**Effective electron mass, band gap and formation energy of crystals that contain strontium**

The table below collects the effective electron mass, band gap and formation energy for 7 crystals that contain strontium, computed with rev-vdW-DF2 in VASP. The mean atomic mass column isn't a calculated result, since it simply follows from the formula.

\begin{tabular}{lrrrr}
\hline
crystal & electron mass (mₑ) & band gap (eV) & formation energy (eV/atom) & mean atomic mass (u) \\
\hline
SrSnS3 (R3m) & 0.25 & 0.318 & -0.9294 & 60.50 \\
SrPbSbI (R3m) & 0.33 & 1.239 & -1.0343 & 135.87 \\
SrPbAsI (R3m) & 0.37 & 1.395 & -1.1113 & 124.16 \\
SrSnO2 (P4mm) & 0.38 & 1.088 & -2.1247 & 59.58 \\
SrSnI2Br2 (R3m) & 0.40 & 1.971 & -1.5530 & 103.32 \\
Sr2MgS3 (P-3m1) & 0.43 & 2.406 & -2.0389 & 49.29 \\
SrBeF4 (Pmmn) & 0.57 & 7.179 & -3.7168 & 28.77 \\
\hline
\end{tabular}

Most of the time, the crystal with the larger effective electron mass is also the one with the larger band gap. One exception is SrSnO2 against SrPbSbI: SrSnO2 has the larger effective electron mass (0.38 mₑ against 0.33 mₑ), yet its band gap is smaller, 1.088 eV against 1.239 eV.